Listed: lattice parameter a, band gap, formation energy and density of states near the Fermi level of 6 crystals of space group I-4 that contain oxygen. All values were calculated with PBEsol in VASP 6.6.1.

```
crystal	a (Å)	band gap (eV)	formation energy (eV/atom)	DOS within 0.2 eV of the Fermi level (states/eV per atom)
VCu4O4	7.0285	0.00	-1.064	0.5
AgPbBO4	5.2927	0.00	-1.218	0.3
SrCaHfIrO6	5.5631	0.00	-2.597	0.4
SrCaHfRuO6	5.5453	0.00	-2.687	0.3
SrCaHfNbO6	5.6073	0.00	-3.175	0.3
SrCaHfTaO6	5.6122	0.00	-3.192	0.2
```

The lattice parameter a is of no clear help in judging the density of states near the Fermi level for these crystals.